Results of a calculation of shear modulus, density and longitudinal speed of sound for crystals that contain scandium

The following table gives calculated values of shear modulus, density and longitudinal speed of sound for 11 crystals that contain scandium. The calculations were carried out in MACE at the MACE-MPA-0 level.

```
crystal      structure  shear modulus (GPa)  density (g/cm³)  longitudinal speed of sound (km/s)
Mg2Sc6O          Fm-3m                 31.4            2.922                                 6.2
Sc3AlN4          Pm-3m                159.1            4.157                                10.1
Sc2TeS2           Immm                 30.2            3.682                                 4.8
Ba2ScBiO6        Fm-3m                 73.9            6.785                                 5.6
ScHfTaO6        P4_2nm                 97.1            7.459                                 6.7
Y2Sc2AlInP6       P2/m                 34.9            4.041                                 5.8
YScB4             Immm                150.0            4.489                                 9.2
Y2ScIn2N5         Immm                101.9            6.454                                 6.7
ScAlCu2O4        P-6m2                 49.9            4.661                                 6.6
YSc4AlN6            Cm                125.3            4.503                                 8.6
ScAl4Ga3N8          Cm                 93.2            4.276                                 8.2
```

The longitudinal speed of sound spans a range from 4.8 km/s for Sc2TeS2 up to 10.1 km/s for Sc3AlN4. On the whole, the shear modulus is higher where the longitudinal speed of sound is higher, even if not every pair of crystals follows this pattern. Not all crystals follow the trend, as Mg2Sc6O and Ba2ScBiO6 show. The longitudinal speed of sound is higher for Mg2Sc6O (6.2 km/s versus 5.6 km/s), but the shear modulus of Mg2Sc6O, 31.4 GPa, is lower than that of Ba2ScBiO6, 73.9 GPa. With longitudinal speed of sound values of 6.7 km/s and 6.6 km/s, Y2ScIn2N5 and ScAlCu2O4 are nearly equal in this respect, while their shear modulus values, 101.9 GPa and 49.9 GPa, are clearly apart. For the 4 crystals that contain nitrogen, the mean longitudinal speed of sound is 8.4 km/s, and for all other crystals in the table it is 6.4 km/s.